### Longitudinal speed of sound, Poisson's ratio, product of resistivity and mean free path and transverse speed of sound of crystals with the fcc structure

Here we look at 7 crystals with the fcc structure. Their longitudinal speed of sound, Poisson's ratio, product of resistivity and mean free path and transverse speed of sound were calculated with PBE in Quantum ESPRESSO and are given in the table.

| crystal | longitudinal speed of sound (km/s) | Poisson's ratio | resistivity × mean free path (×10⁻¹⁶ Ω m²) | transverse speed of sound (km/s) |
|---|---|---|---|---|
| Ag | 3.6 | 0.3616 | 8.68 | 1.67 |
| Au | 3.0 | 0.4348 | 8.63 | 1.03 |
| La | 2.7 | 0.2464 | 7.99 | 1.56 |
| Cu | 4.9 | 0.3397 | 6.74 | 2.44 |
| Ti | 5.9 | 0.3471 | 5.54 | 2.83 |
| Ni | 6.0 | 0.2937 | 4.07 | 3.25 |
| Rh | 6.2 | 0.2515 | 3.29 | 3.56 |

As a rule of thumb for this table, the product of resistivity and mean free path is smaller in crystals whose transverse speed of sound is higher. Not every pair fits. Ag has a transverse speed of sound of 1.67 km/s and Au one of 1.03 km/s, so the transverse speed of sound of Ag is higher, but the product of resistivity and mean free path of Ag is larger: 8.68 ×10⁻¹⁶ Ω m², compared with 8.63 ×10⁻¹⁶ Ω m² for Au.